For 15 crystals that contain oxygen, the table gives the net spin moments per atom as calculated with LDA in CP2K 2026.2. All crystal structures were relaxed beforehand with PBEsol. Mean atomic masses are taken from the formulas, not from the calculations.

```
crystal     structure  net moment per atom (μB)  mean atomic mass (u)
AlFeBi2O6          R3                      0.50                  59.7
La2CoO4          Cmce                      0.25                  57.2
La2NiO4          Cmce                      0.08                  57.2
LaCoO3           Imma                      0.00                  49.2
Ni3Ag2SbO8       R-3m                      0.21                  45.8
CrSb2O6         P-31m                      0.42                  43.5
CoNiO3            R-3                      0.00                  33.1
TiMn2O4        spinel                      1.43                  31.7
TiMnO3            R3c                      0.00                  30.2
Fe2SiO4        spinel                      1.14                  29.1
MnO2           rutile                      0.00                  29.0
LaNi3B4O12        R32                      0.15                  27.5
NaMnO2            P-1                      0.00                  27.5
Ti2AlFeO6         R-3                      0.30                  27.5
Sc2AlFeO6         R-3                      0.50                  26.9
```

Across the table, the net spin moment per atom gives no clear indication of the mean atomic mass. Averaged over the 4 crystals that contain iron, the net spin moment per atom is 0.61 μB. The remaining crystals average 0.23 μB.